# Point defects in crystals that contain tellurium compared by gap between filled and empty levels, defect formation energy and maximum shift of a host atom

The following table brings together 7 point defects in crystals that contain tellurium, with gap between filled and empty levels, defect formation energy and maximum shift of a host atom for each, as calculated with r2SCAN in the unnamed program.

```
crystal	crystal structure	defect	gap between filled and empty levels (eV)	defect formation energy (eV)	max. shift of a host atom (Å)
Mo5Te2Se8	–	Te vacancy (site 2 of 2), sheet, cell of 29 atoms	0.807	2.3	0.2
Bi2Sb4Te9	–	Te vacancy (site 8 of 9), sheet, cell of 29 atoms	0.771	1.4	0.4
Sn3Te2Se	P-3m1	Te vacancy, cell of 23 atoms	0.405	1.9	0.6
MgZnCd2TeS3	Pm	S vacancy (next to 1 Cd, 2 Mg and 1 Zn), cell of 31 atoms	1.993	3.8	0.7
Zn4CdTeSe4	R3m	Se vacancy (site 1 of 4), cell of 29 atoms	0.117	3.4	0.9
La5AgTe8	I-4	Ag-on-Te antisite (site 1 of 2), cell of 28 atoms	0.000	2.8	1.3
Li2ZrTeO6	R3	Zr vacancy, cell of 39 atoms	0.000	17.1	2.4
```

The maximum shift of a host atom and the gap between filled and empty levels tend to pull in opposite directions: where the maximum shift of a host atom is larger, the gap between filled and empty levels is usually smaller. The comparison between the S vacancy in MgZnCd2TeS3 and the Te vacancy in Bi2Sb4Te9 breaks the pattern. The maximum shift of a host atom is 0.7 Å for the S vacancy in MgZnCd2TeS3 and 0.4 Å for the Te vacancy in Bi2Sb4Te9, but the gap between filled and empty levels of the S vacancy in MgZnCd2TeS3, 1.993 eV, is larger than the 0.771 eV found for the Te vacancy in Bi2Sb4Te9. Among the 3 entries that contain selenium, the mean maximum shift of a host atom is 0.6 Å, while for the others it is 1.2 Å. Here the defects carry no charge, and their energies are calculated for exchange of atoms with the pure elements.